The table below lists the outward shift of the neighbours and maximum shift of a host atom of 10 point defects in crystals that contain arsenic, all calculated with r2SCAN in VASP.

```
crystal	crystal structure	defect	mean outward shift of neighbours (Å)	max. shift of a host atom (Å)
InAs	wurtzite	As-on-In antisite, cell of 36 atoms	0.0	0.037
BeSnAs2	I-42d	Be vacancy, cell of 31 atoms	-0.1	0.090
BaSrCd4As4	P-3m1	Cd-on-As antisite (4-fold site), cell of 30 atoms	0.0	0.095
In5SbAs3P	Cm	As vacancy (site 2 of 3), cell of 29 atoms	-0.3	0.864
In5As2P3	Cm	P vacancy (site 2 of 3), cell of 29 atoms	-0.2	0.319
GaB2As3	P3m1	B-on-As antisite (site 5 of 6), cell of 36 atoms	-0.3	0.518
AlGa2As3	P3m1	Al-on-As antisite (site 5 of 6), cell of 36 atoms	0.0	0.061
In5As4P	R3m	As vacancy (site 3 of 4), cell of 29 atoms	-0.3	0.419
AlGaIn2As4	R3m	In-on-As antisite (next to 4 In), cell of 32 atoms	0.1	0.203
Ga4As3P	Amm2	P vacancy, cell of 31 atoms	-0.1	0.418
```

The maximum shift of a host atom spans the range from 0.037 Å for the As-on-In antisite in InAs to 0.864 Å for the As vacancy in In5SbAs3P. Crystals with a larger maximum shift of a host atom tend to have a smaller outward shift of the neighbours, though this is not a strict rule. An example that breaks the trend is the In-on-As antisite in AlGaIn2As4, which has a larger maximum shift of a host atom than the As-on-In antisite in InAs (0.203 Å and 0.037 Å) but an outward shift of the neighbours that is larger (0.1 Å and 0.0 Å). A similar maximum shift of a host atom does not mean a similar outward shift of the neighbours. The As vacancy in In5As4P and the P vacancy in Ga4As3P have 0.419 Å and 0.418 Å for the maximum shift of a host atom, but -0.3 Å and -0.1 Å for the outward shift of the neighbours. The mean maximum shift of a host atom is 0.505 Å among the 4 crystals that contain phosphorus and 0.167 Å among the rest.